Calculated formation energy, mean nearest-neighbour distance and density of crystals of space group Cm that contain antimony

Calculations with PBE+D3(BJ) in CP2K 2026.2 give the formation energy, mean nearest-neighbour distance and density of the 11 crystals of space group Cm that contain antimony listed in the table below. Unlike the other columns, the mean atomic mass is not calculated but follows from the formula alone.

| crystal | formation energy (eV/atom) | mean atomic mass (u) | mean nearest-neighbour distance (Å) | density (g/cm³) |
|---|---|---|---|---|
| InBi2SbS6 | -0.4272 | 84.69 | 2.5864 | 5.921 |
| Al5SbAs3P | -0.3795 | 51.24 | 2.4437 | 3.625 |
| Ga5SbAs3P | -0.2803 | 72.61 | 2.4483 | 5.100 |
| BiSb3Te4Se2 | -0.1808 | 124.26 | 2.9789 | 6.678 |
| AlGa3In2Sb2As4 | -0.1805 | 84.08 | 2.5320 | 5.208 |
| In5SbAs3P | -0.1463 | 95.16 | 2.6386 | 5.372 |
| In4SbAs2P | -0.1254 | 95.23 | 2.6285 | 5.352 |
| GaAlSb2 | -0.0811 | 85.06 | 2.6631 | 4.839 |
| AlGa2InSb4 | -0.0607 | 96.04 | 2.6849 | 5.193 |
| GaB3Sb2N2 | 0.0404 | 46.71 | 1.7556 | 5.156 |
| In4BSb3As2 | 0.0722 | 98.52 | 2.4990 | 5.686 |

Of all the crystals in the table, BiSb3Te4Se2 has the largest mean nearest-neighbour distance, 2.9789 Å, and GaB3Sb2N2 the smallest, 1.7556 Å. The mean nearest-neighbour distance tends to follow the mean atomic mass. Crystals whose mean atomic mass is higher mostly show a larger mean nearest-neighbour distance, though not in every case.

The tendency does not hold for In4BSb3As2 and GaAlSb2. Here the crystal with the higher mean atomic mass, In4BSb3As2 (98.52 u against 85.06 u), has the smaller mean nearest-neighbour distance: 2.4990 Å against 2.6631 Å. Consider the series Al5SbAs3P 2.4437 Å, Ga5SbAs3P 2.4483 Å, In5SbAs3P 2.6386 Å. One element is replaced by the next one down its group, and each time the mean nearest-neighbour distance increases.